For a first look at crystals of four elements, the table shows the density and mean nearest-neighbour distance of 17 of them, as calculated with LDA in SIESTA 5.4.2. The mean atomic mass only depends on which atoms are in the formula, so it is not part of the calculated results.

| crystal | density (g/cm³) | mean atomic mass (u) | mean nearest-neighbour distance (Å) |
|---|---|---|---|
| Al2CuGeTe5 (P3m1) | 6.34 | 92.0 | 2.745 |
| GaIn3Te2Se2 (P3m1) | 5.66 | 103.4 | 2.662 |
| Sc2GaInSe6 (R3) | 5.35 | 74.8 | 2.607 |
| Al2In4Sb3P3 (Cm) | 4.89 | 81.0 | 2.552 |
| Al4CoNiRu2 (R-3m) | 7.36 | 53.5 | 2.485 |
| Al2In4As3P3 (Cm) | 4.67 | 69.2 | 2.483 |
| MgZn2CdSe4 (P3m1) | 4.96 | 72.9 | 2.481 |
| ZnPbAsP (I2_12_12_1) | 6.37 | 94.6 | 2.443 |
| Al3NiCuRu (Cmcm) | 6.71 | 50.7 | 2.442 |
| Ga4In4As3P5 (P1) | 4.96 | 69.9 | 2.428 |
| CaMg2BiN (P4/mmm) | 5.61 | 62.3 | 2.418 |
| WMoSeS3 (P3m1) | 7.15 | 75.8 | 2.414 |
| AlGa2InP4 (Cm) | 3.96 | 50.6 | 2.368 |
| HfSi6Ge3C4 (R3m) | 5.13 | 43.8 | 2.056 |
| ScAl2Ag3O6 (C2/m) | 6.28 | 43.2 | 1.961 |
| HfIrRu2O8 (C2/m) | 9.07 | 58.4 | 1.949 |
| Li2H2SO (Pm) | 1.76 | 10.7 | 1.433 |

- The mean atomic mass does not follow the density in any clear way for these crystals.
- Of all the crystals in the table, HfIrRu2O8 has the highest density, 9.07 g/cm³, and Li2H2SO has the lowest, 1.76 g/cm³.
- GaIn3Te2Se2 and CaMg2BiN are close in density, 5.66 g/cm³ against 5.61 g/cm³, yet they differ clearly in mean atomic mass, 103.4 u against 62.3 u.
- The crystals that contain ruthenium, 3 in all, have a mean density of 7.71 g/cm³, while the other crystals have a mean of 5.22 g/cm³.